For this sheet I ran HSE03 calculations in the unnamed plane-wave code on 6 crystals that contain lithium. The table gives the resulting minimum direct gaps. I took the crystal structures from earlier relaxations with r2SCAN. I did not calculate the mean atomic mass. It is fixed by the chemical formula alone.

```
crystal  structure  minimum direct gap (eV)  mean atomic mass (u)
Li2HN          R3m                    3.792                  7.22
Li2SO4      P2_1/c                    7.892                 15.71
LiAsSe2       R-3m                    1.584                 59.95
LiInTe2       P3m1                    1.398                 94.24
LiAlTe2       P3m1                    1.659                 72.28
LiGaTe2       P3m1                    0.835                 82.97
```

The mean atomic mass and the minimum direct gap tend to move in opposite directions: where the mean atomic mass is higher, the minimum direct gap is mostly smaller. I note an exception in Li2SO4 and Li2HN: Li2SO4 has the higher mean atomic mass (15.71 u, against 7.22 u for Li2HN), while its minimum direct gap of 7.892 eV is larger than the 3.792 eV of Li2HN. I find no steady trend in the minimum direct gap as one element is replaced by the next heavier one in its group: LiAlTe2 1.659 eV, LiGaTe2 0.835 eV, LiInTe2 1.398 eV. The mean minimum direct gap is 1.297 eV among the 3 crystals that contain tellurium and 4.423 eV among the others.